Films that contain yttrium: electron affinity, band gap and ionisation energy

The table below lists the electron affinity, band gap and ionisation energy of 9 films that contain yttrium, calculated with LDA in CP2K 2026.2. All structures had first been relaxed with a separate method, PBEsol.

```
crystal         crystal structure    film  electron affinity (eV)  band gap (eV)  ionisation energy (eV)
YCrO3(001)                   Pnma   7.8 Å                   3.967           0.25                     4.2
YAlO3(11-20)                 R-3c  10.5 Å                   2.877           4.04                     6.9
LaYSc2O6(010)                  Cm   3.5 Å                   2.715           2.83                     5.5
YAlN2(11-20)                 R-3m   8.0 Å                   2.678           0.73                     3.4
YScO3(11-20)                  R3c  11.1 Å                   2.653           3.61                     6.3
YScAlN3(11-20)               P3m1   6.4 Å                   2.375           1.31                     3.7
YAl2N3(110)                Cmc2_1  10.0 Å                   1.946           2.09                     4.0
La2YCu3O6(110)               C2/m  10.8 Å                   1.901           2.31                     4.2
Y2O3(0001)                   R-3c  12.5 Å                   1.292           2.46                     3.8
```

In most cases a crystal with a higher ionisation energy than another also has a larger band gap. An exception is YCrO3(001): its ionisation energy is higher than that of Y2O3(0001) (4.2 eV against 3.8 eV), yet its band gap is smaller (0.25 eV against 2.46 eV).

Among these crystals, YCrO3(001) has the smallest band gap (0.25 eV) and YAlO3(11-20) the largest (4.04 eV). The 6 crystals that contain oxygen have a mean band gap of 2.58 eV, the others one of 1.38 eV.